Electron mean free path at 300 K, product of resistivity and mean free path and lattice parameter a of crystals of the Cu3Au type

PBEsol calculations in the unnamed plane-wave code gave the electron mean free path at 300 K, product of resistivity and mean free path and lattice parameter a listed here for 16 crystals of the Cu3Au type.

```
crystal,electron mean free path at 300 K (nm),resistivity × mean free path (×10⁻¹⁶ Ω m²),a (Å)
TiNi3,35.16,33.6,3.5586
NiMo3,5.67,5.9,3.8285
CuMo3,7.42,7.2,3.8509
CuW3,7.41,8.1,3.8809
TaIr3,19.33,13.1,3.8832
HfRh3,7.70,7.0,3.8944
AuPd3,16.11,6.5,3.9263
CuAg3,37.69,8.6,3.9488
CuAu3,26.98,11.0,3.9748
LuPd3,17.33,12.0,4.0175
ZrAl3,10.67,9.5,4.0707
MgAg3,29.08,8.6,4.0785
InAg3,18.67,9.1,4.1383
Ag3Sn,13.35,9.4,4.1765
Zr3Hf,2.02,6.0,4.4526
ScZr3,2.02,8.2,4.4659
```

- Electron mean free path at 300 K and product of resistivity and mean free path mostly rise together: a longer electron mean free path at 300 K usually means a larger product of resistivity and mean free path.
- One exception is CuAg3 compared with LuPd3: a longer electron mean free path at 300 K (37.69 nm against 17.33 nm), but a smaller product of resistivity and mean free path (8.6 ×10⁻¹⁶ Ω m² against 12.0 ×10⁻¹⁶ Ω m²).
- Of the crystals, 3 contain zirconium. Their mean electron mean free path at 300 K is 4.90 nm, against 18.61 nm for the others.